For this report I calculated the defect formation energy, maximum shift of a host atom and density of states near the Fermi level of 7 point defects in crystals that contain titanium with PBE, using VASP, and the results are collected in the table.

```
crystal    crystal structure                                           defect  defect formation energy (eV)  max. shift of a host atom (Å)  DOS within 0.4 eV of the Fermi level (states/eV per atom)
TiTaNb2C4               P2/m              Nb-on-Ti antisite, cell of 32 atoms                           0.7                            0.0                                                       0.34
Hf3TiN4                Pm-3m              Hf-on-Ti antisite, cell of 32 atoms                          -0.1                            0.0                                                       0.34
Hf4TiCN4                 R3m  C-on-N antisite (site 4 of 4), cell of 30 atoms                           1.3                            0.0                                                       0.26
Ti2Ag                 I4/mmm                     Ag vacancy, cell of 26 atoms                           1.4                            0.0                                                       0.82
TiAl6W                P4/mmm                      W vacancy, cell of 31 atoms                           0.5                            0.1                                                       0.29
Ti3CN2                 P-3m1                 N interstitial, cell of 25 atoms                           3.8                            0.2                                                       0.33
ScTi3N4                Pm-3m                 N interstitial, cell of 33 atoms                           3.6                            0.7                                                       0.35
```

The density of states near the Fermi level ranges from 0.26 states/eV per atom for the C-on-N antisite in Hf4TiCN4 to 0.82 states/eV per atom for the Ag vacancy in Ti2Ag. I could not find any clear relation between the defect formation energy and the density of states near the Fermi level in this table.

All defects I considered are neutral. Their energies refer to atoms exchanged with the pure elements.